### A table of density, formation energy and volume per atom for crystals that contain niobium

Calculations with PBEsol in SIESTA supply the density, formation energy and volume per atom of 13 crystals that contain niobium, which the following table sets side by side. The mean atomic mass is simple arithmetic on the formula, not an output of the calculations.

```
crystal            mean atomic mass (u)  density (g/cm³)  formation energy (eV/atom)  volume per atom (Å³)
HfNbMo2N4 (P2/m)                   64.9            10.28                       -1.23                  10.5
NbNi2PtSi4 (Pm)                    64.7             7.67                       -0.44                  14.0
NbInTe4 (Imma)                    119.7             6.50                       -0.23                  30.6
TiNb3N4 (Pm-3m)                    47.8             7.68                       -1.58                  10.3
ScNbCo2Bi2 (R3m)                  112.3             9.92                       -0.26                  18.8
NbV2W3 (Cmmm)                     124.4            13.63                       -0.05                  15.2
KLiNb2O6 (R3)                      32.8             4.41                       -2.64                  12.3
TaNbRu2 (Pmmm)                    119.0            12.70                       -0.24                  15.6
NbV3W2C3 (R3)                      72.2            10.17                       -0.44                  11.8
K2TaNbO6 (Cm)                      44.8             5.84                       -2.77                  12.7
TiNb2MoN4 (P-3m1)                  48.2             7.83                       -1.38                  10.2
Hf7NbN8 (C2/m)                     90.9            13.31                       -2.07                  11.3
Ta5NbS4O4 (Pm)                     85.0             8.67                       -1.53                  16.3
```

The density ranges from 4.41 g/cm³ for KLiNb2O6 up to 13.63 g/cm³ for NbV2W3. Where the mean atomic mass is higher, the density tends to be higher too. Compare NbInTe4 with HfNbMo2N4. The mean atomic mass is higher for NbInTe4, 119.7 u against 64.9 u, and still the density of NbInTe4 is lower: 6.50 g/cm³ against 10.28 g/cm³. Although its atoms are heavier, NbInTe4 is less dense than HfNbMo2N4. Density equals mean atomic mass over volume per atom, and each atom of NbInTe4 occupies 30.6 Å³, compared with 10.5 Å³ in HfNbMo2N4. That extra room explains the difference.